The values below are calculated with LDA in Quantum ESPRESSO and cover the degree of spin polarisation near the Fermi level, density of states near the Fermi level and net spin moment per atom of 7 crystals that contain ruthenium. Before these calculations, the crystal structures are relaxed with r2SCAN.

```
crystal           structure  degree of spin polarisation (%)  DOS within 0.2 eV of the Fermi level (states/eV per atom)  net moment per atom (μB)
Ba2TaRuO6            P4/mmm                                5                                                       0.44                     0.039
Ba2HfRuO6            P4/mmm                                6                                                       0.46                     0.050
Ba2NbRuO6            P4/mmm                                5                                                       0.42                     0.064
Sr2NbRuO6            P4/mmm                               14                                                       0.33                     0.099
Hf2Ru3N5             I4/mmm                                3                                                       0.67                     0.106
RuBiO3     cubic perovskite                               27                                                       0.83                     0.156
CoRu              CsCl type                               47                                                       2.10                     0.879
```

In most cases, the crystal with the larger net spin moment per atom also has the higher density of states near the Fermi level. Sr2NbRuO6 departs from this trend: its net spin moment per atom is larger than that of Ba2TaRuO6 (0.099 μB against 0.039 μB), yet its density of states near the Fermi level is lower (0.33 states/eV per atom against 0.44 states/eV per atom). Crystals that contain barium, 3 in number, reach a mean net spin moment per atom of 0.051 μB, while the others reach 0.310 μB. Whether each of these crystals can actually be made lies outside what these calculations show, and some exist only on paper.